The table below lists the net spin moment per atom outside the frozen 4f shells, formation energy and volume per atom of 12 crystals that contain cobalt, calculated with PBE in VASP 6.6.1.

| crystal | net moment per atom, without frozen 4f (μB) | formation energy (eV/atom) | volume per atom (Å³) |
|---|---|---|---|
| TmCoSn (Pnma) | 0.00 | -0.48 | 19.83 |
| TbCo9Si2 (I4_1/amd) | 0.77 | -0.32 | 12.16 |
| Dy5Co2B6 (R-3m) | 0.00 | -0.54 | 15.03 |
| Sm2Co3Ge5 (C2/c) | 0.06 | -0.59 | 16.82 |
| Pr2AlCo2 (C2/c) | 0.00 | -0.23 | 20.30 |
| SmCdCoCu4 (R-3m) | 0.13 | -0.09 | 15.73 |
| SmMn16Co12 (I-43m) | 1.15 | 0.15 | 11.53 |
| Pr2Cr3Co14 (R-3m) | 0.65 | 0.04 | 12.98 |
| TbCo2Si (Pnma) | 0.00 | -0.50 | 14.98 |
| ErCoGe3 (Cmmm) | 0.00 | -0.51 | 18.03 |
| Sm3Co8Sn4 (P6_3mc) | 0.50 | -0.29 | 17.51 |
| Tb3Co2Ge3 (Cmcm) | 0.00 | -0.71 | 19.29 |

Of all entries, Tb3Co2Ge3 has the lowest formation energy at -0.71 eV/atom, and SmMn16Co12 the highest at 0.15 eV/atom. As a rule, though with some exceptions, the crystals with the larger net spin moments per atom outside the frozen 4f shells also have the higher formation energies.

Sm2Co3Ge5 goes against this trend. Its net spin moment per atom outside the frozen 4f shells is larger than that of TmCoSn, 0.06 μB against 0.00 μB. Yet its formation energy is lower, -0.59 eV/atom against -0.48 eV/atom. Averaged over the 3 crystals that contain germanium, the formation energy is -0.60 eV/atom, compared with -0.25 eV/atom for the rest.